This table contains 12 crystals of space group P3m1 and their formation energy, elastic constant C13, bulk modulus and elastic constant C11, each calculated with PET-MAD-S 1.6 in UPET.

| crystal | formation energy (eV/atom) | C13 (GPa) | bulk modulus (GPa) | C11 (GPa) |
|---|---|---|---|---|
| LiCuBrCl | −1.19 | 26.20 | 38 | 54.01 |
| Mg2PI | −0.98 | 19.92 | 47 | 97.34 |
| La2Au2GeSn | −0.93 | 48.16 | 67 | 124.33 |
| Al3AsN2 | −0.90 | 100.76 | 133 | 192.85 |
| LuZnAgP2 | −0.76 | 54.28 | 91 | 152.74 |
| TaNbC | −0.67 | 156.21 | 234 | 395.69 |
| Zn5HgTe5Se | −0.54 | 26.84 | 47 | 75.65 |
| HfMoC | −0.53 | 129.33 | 211 | 380.64 |
| Al2In4Sb5P | −0.24 | 26.74 | 48 | 80.26 |
| Zr4Ge3Sn | −0.09 | 73.47 | 96 | 99.90 |
| InBAsP | 0.03 | 41.34 | 83 | 136.37 |
| Ge7SnPb4 | 0.22 | 29.83 | 47 | 75.40 |

Sorting by the elastic constant C13 does not bring the formation energy into any recognizable order. Of the crystals listed, Ge7SnPb4 has the highest formation energy (0.22 eV/atom) and LiCuBrCl the lowest formation energy (−1.19 eV/atom).